The following table collects calculated values of the minimum direct gap, effective electron mass and formation energy for 18 crystals that contain bismuth. Each value was obtained with r2SCAN, as implemented in the unnamed code.

| crystal | structure | minimum direct gap (eV) | electron mass (mₑ) | formation energy (eV/atom) |
|---|---|---|---|---|
| Tl2BiSbTe4 | C2/m | 0.5 | 0.1 | -0.30 |
| LaAg2BiSe2O2 | P4mm | 0.9 | 0.2 | -1.46 |
| LiGe2BiO6 | P4/mmm | 2.9 | 0.2 | -1.58 |
| Ca4BiSbO | I4mm | 1.5 | 0.2 | -1.80 |
| Bi4S3O3 | P2/m | 0.8 | 0.3 | -0.59 |
| LaAl2BiO6 | R32 | 3.3 | 0.3 | -2.93 |
| NaBiO3 | C2/m | 1.7 | 0.4 | -1.24 |
| KGe2BiO6 | I-42m | 1.7 | 0.4 | -1.57 |
| CaBiAsO6 | P312 | 2.4 | 0.5 | -1.67 |
| LiHf2BiO6 | P4/mmm | 3.0 | 0.5 | -2.69 |
| BaBiAsO6 | P312 | 2.3 | 0.5 | -1.68 |
| Na3BiO4 | I-42m | 2.1 | 0.5 | -1.39 |
| LaSc2BiO6 | P-3m1 | 2.6 | 0.5 | -3.08 |
| LiBiO3 | R-3c | 1.1 | 0.6 | -1.31 |
| HfPbBi2O6 | Pmm2 | 1.5 | 0.6 | -1.79 |
| NbPb2BiO6 | Amm2 | 2.2 | 0.6 | -1.78 |
| TaNb2BiO10 | Amm2 | 2.0 | 1.1 | -2.28 |
| BiFeO3 | R3c | 2.0 | 3.8 | -1.48 |

The minimum direct gap ranges from 0.5 eV for Tl2BiSbTe4 to 3.3 eV for LaAl2BiO6. Crystals with a larger minimum direct gap tend to have a lower formation energy. The tendency does not hold for LiGe2BiO6 and TaNb2BiO10: LiGe2BiO6 has the larger minimum direct gap, 2.9 eV against 2.0 eV, but a higher formation energy, -1.58 eV/atom against -2.28 eV/atom. Na3BiO4 and Ca4BiSbO likewise do not follow the tendency. With 2.1 eV, Na3BiO4 has a larger minimum direct gap than Ca4BiSbO, which reaches 1.5 eV. The formation energy of Na3BiO4 is nonetheless higher, at -1.39 eV/atom against -1.80 eV/atom.